The surface energy and mean nearest-neighbour distance given here for 9 films with (010) faces that contain iridium are calculated values (PET-OMat-S, UPET).

\begin{tabular}{lrrrr}
\hline
crystal & crystal structure & film & surface energy (J/m²) & mean nearest-neighbour distance (Å) \\
\hline
PdIrSi2(010) & Pmn2\_1 & 10.8 Å & 1.888 & 2.42 \\
Ir5Ru(010) & C2/m & 4.0 Å & 2.843 & 2.57 \\
Al4Cu5Ir(010) & C2/m & 6.0 Å & 1.373 & 2.47 \\
NiIrGe2(010) & P2\_1/m & 3.6 Å & 0.973 & 2.39 \\
IrWO4(010) & Cmmm & 6.7 Å & 1.223 & 1.99 \\
Al6CoIr5(010) & Cmmm & 12.7 Å & 1.764 & 2.53 \\
Pd2Ir(010) & Cmmm & 17.4 Å & 2.312 & 2.71 \\
NbIrGe(010) & Pnma & 5.9 Å & 2.144 & 2.53 \\
AlCo2Ir(010) & Immm & 8.2 Å & 1.916 & 2.46 \\
\hline
\end{tabular}

With 2.843 J/m², the surface energy of Ir5Ru(010) is the highest in the set. With 0.973 J/m², that of NiIrGe2(010) is the lowest. A larger mean nearest-neighbour distance is mostly accompanied by a higher surface energy in this table. Compared with PdIrSi2(010), Al4Cu5Ir(010) has a larger mean nearest-neighbour distance (2.47 Å against 2.42 Å) and nevertheless a lower surface energy (1.373 J/m² against 1.888 J/m²).